**Fermi velocity and Poisson's ratio of crystals of two elements**

For 6 crystals of two elements, the Fermi velocity and Poisson's ratio were calculated with PBE. The calculations were run in GPAW, and the results are collected in the table below.

```
crystal               mean Fermi velocity (×10⁵ m/s)  Poisson's ratio
Li2La (P6/mmm)                                   3.5             0.27
LaSe (rock salt)                                 6.6             0.30
AlFe3 (Fm-3m)                                    2.5             0.34
Mg3Bi (Cu3Au type)                              10.2             0.35
LuSe (rock salt)                                 8.3             0.38
Cd2Pt (antifluorite)                            10.6             0.41
```

The Poisson's ratio ranges from 0.27 for Li2La to 0.41 for Cd2Pt. Crystals with a higher Fermi velocity tend to have a higher Poisson's ratio as well. The tendency does not hold for Li2La and AlFe3: Li2La has the higher Fermi velocity, 3.5 ×10⁵ m/s against 2.5 ×10⁵ m/s, but a lower Poisson's ratio, 0.27 against 0.34.